For 17 crystals of three elements, I calculated the minimum direct gaps with RPBE, using VASP. The values are collected below. Structural relaxation was carried out separately, with PBE, prior to these calculations. The mean atomic mass follows from the formula alone and was not calculated.

```
crystal   structure  mean atomic mass (u)  minimum direct gap (eV)
LiBF4          Cmcm                 15.62                      8.6
CaClF      P6_3/mmc                 31.51                      5.8
SiGeO4           C2                 27.45                      4.8
TiSi3O8          C2                 21.68                      4.4
BeSiN2        I-42d                 16.28                      3.6
Si3SnO8          C2                 27.58                      3.6
ZrHfO4     I4_1/amd                 55.62                      3.5
LaScO3       I4/mcm                 46.37                      3.4
LuScO3       I4/mcm                 53.58                      2.9
NaGe2N3      Cmc2_1                 35.05                      2.5
Zn2SiO4      I4/mmm                 31.83                      2.3
HfSnO4        P-4m2                 60.20                      1.9
Ga2InN3      I4/mmm                 49.38                      1.2
Pb2TeSe        R-3m                155.24                      0.7
Sc2InN3      I4/mmm                 41.13                      0.6
CuBS2           R3m                 34.62                      0.3
Fe6TeSe5        R32                 71.46                      0.2
```

On the whole, the minimum direct gap runs against the mean atomic mass: where the mean atomic mass is higher, the minimum direct gap is usually smaller. Compare ZrHfO4 with CuBS2. The mean atomic mass is 55.62 u for ZrHfO4 and 34.62 u for CuBS2, so it is higher for ZrHfO4, yet the minimum direct gap of ZrHfO4, 3.5 eV, is larger than the 0.3 eV of CuBS2. CaClF and BeSiN2 form a further exception: CaClF has the higher mean atomic mass (31.51 u against 16.28 u), yet its minimum direct gap of 5.8 eV is larger than the 3.6 eV of BeSiN2. Of the crystals listed, LiBF4 has the largest minimum direct gap, at 8.6 eV, while Fe6TeSe5 has the smallest, at 0.2 eV.